Calculations with PBE in Quantum ESPRESSO gave the net spin moments per atom of 7 crystals of space group R-3m, which are collected in the table. The structures used were those relaxed previously with PBEsol, a separate method. Unlike the other columns, the mean atomic mass was not calculated but derived from the formula.

```json
[
  {"crystal": "Co3Ir2", "mean atomic mass (u)": 112, "net moment per atom (μB)": 1.091},
  {"crystal": "Co2RhIr", "mean atomic mass (u)": 103, "net moment per atom (μB)": 0.983},
  {"crystal": "Co4Rh", "mean atomic mass (u)": 68, "net moment per atom (μB)": 1.436},
  {"crystal": "Co2Cu3", "mean atomic mass (u)": 62, "net moment per atom (μB)": 0.644},
  {"crystal": "Rb4MoPbCl12", "mean atomic mass (u)": 59, "net moment per atom (μB)": 0.105},
  {"crystal": "CoO", "mean atomic mass (u)": 37, "net moment per atom (μB)": 0.000},
  {"crystal": "Co3Cu3O8", "mean atomic mass (u)": 35, "net moment per atom (μB)": 0.274}
]
```

As a tendency, the crystals whose net spin moment per atom is larger also show a higher mean atomic mass. Compared with Co3Ir2, Co4Rh has a larger net spin moment per atom, 1.436 μB against 1.091 μB. Its mean atomic mass, however, is lower: 68 u against 112 u.